Calculated values: maximum gap near the Fermi level, substitution energy and maximum atomic spin moment of point defects in crystals that contain oxygen

Calculations with PBE, performed in VASP, provide the maximum gap near the Fermi level, substitution energy and maximum atomic spin moment of the 11 point defects in crystals that contain oxygen shown below.

```
crystal     crystal structure                                                              defect  max. gap near the Fermi level (eV)  substitution energy (eV)  max. spin moment of an atom (μB)
Mg2As2O7                 C2/m                                          Si-doped, cell of 33 atoms                               3.020                     -2.82                               0.3
NaYC2O6                    C2                                           B-doped, cell of 30 atoms                               4.459                     -0.61                               0.4
TiMn2SnO6                  R3                                          Sc-doped, cell of 40 atoms                               0.747                     -0.38                               4.4
Ba2MnO3                  C2/c                                          Cr-doped, cell of 24 atoms                               0.347                      0.39                               4.1
CaLa2SnO6                 R-3                                          Sb-doped, cell of 40 atoms                               2.411                      1.82                               0.2
MgZnO2                   P3m1                                          Cu-doped, cell of 32 atoms                               0.857                      2.51                               0.6
Zn2Al3GaO8               R-3m                                          Cu-doped, cell of 28 atoms                               2.315                      2.57                               0.6
ZrO2                 P4_2/nmc                                           V-doped, cell of 24 atoms                               2.102                      3.92                               0.9
Sc2O3                    C2/m                                           N-doped, cell of 30 atoms                               2.168                      5.41                               0.5
YScSi2O7                   C2                                          Ga-doped, cell of 33 atoms                               4.607                      5.52                               0.3
MgO                    I4/mmm  N-doped, +0.8% biaxial strain in the (001) plane, cell of 54 atoms                               3.560                      5.97                               0.4
```

A trend linking the maximum gap near the Fermi level to the substitution energy cannot be discerned among these values. At 5.97 eV, N-doped MgO has the highest substitution energy in the table, and Si-doped Mg2As2O7, at -2.82 eV, has the lowest. Defect energies here are for neutral defects, with atoms exchanged with the pure elements.